# Antimony-doped crystals: density of states near the Fermi level and substitution energy

The table lists the density of states near the Fermi level and substitution energy of 16 antimony-doped crystals, calculated with r2SCAN in VASP 6.6.1.

| crystal | crystal structure | defect | DOS within 0.4 eV of the Fermi level (states/eV per atom) | substitution energy (eV) |
|---|---|---|---|---|
| SiGe3Sn2 | P3m1 | Sb-doped, cell of 24 atoms | 0.19 | 0.620 |
| MoP | WC type | Sb-doped, cell of 36 atoms | 0.40 | 5.506 |
| Fe | fcc | Sb-doped, cell of 27 atoms | 0.86 | 0.540 |
| Zr5TaGe4 | P4/m | Sb-doped, cell of 30 atoms | 0.58 | 0.667 |
| Ag4SnBi | F-43m | Sb-doped, cell of 24 atoms | 0.32 | 0.168 |
| FeSi | CsCl type | Sb-doped, cell of 32 atoms | 0.65 | 4.102 |
| Zr5Si3 | P6_3/mcm | Sb-doped, cell of 48 atoms | 0.49 | 0.368 |
| Si4GeSn2C5 | Cm | Sb-doped, cell of 36 atoms | 0.09 | 3.460 |
| Ti2NbMoN4 | P-3m1 | Sb-doped, cell of 32 atoms | 0.53 | 5.035 |
| TiPdGe | P-62m | Sb-doped, cell of 27 atoms | 0.55 | 0.447 |
| Hf5Ge3 | P6_3/mcm | Sb-doped, cell of 32 atoms | 0.48 | 0.796 |
| ZrTi3Si8 | Amm2 | Sb-doped, cell of 36 atoms | 0.31 | 1.354 |
| TaSn3Se8 | – | Sb-doped, sheet, cell of 24 atoms | 0.16 | 0.146 |
| La5Pb3 | P6_3/mcm | Sb-doped, cell of 32 atoms | 0.90 | -1.110 |
| Si3Ge3C2 | P3m1 | Sb-doped, cell of 32 atoms | 0.16 | 1.506 |
| Nb4As3P | Cm | Sb-doped, cell of 48 atoms | 0.25 | 2.307 |

The highest density of states near the Fermi level belongs to Sb-doped La5Pb3, at 0.90 states/eV per atom, and the lowest density of states near the Fermi level to Sb-doped Si4GeSn2C5, at 0.09 states/eV per atom. The density of states near the Fermi level gives no clear guide to the substitution energy here. The 4 crystals that contain tin have a mean density of states near the Fermi level of 0.19 states/eV per atom, the others one of 0.51 states/eV per atom.

The defects are neutral, and their energies are for atoms exchanged with the pure elements.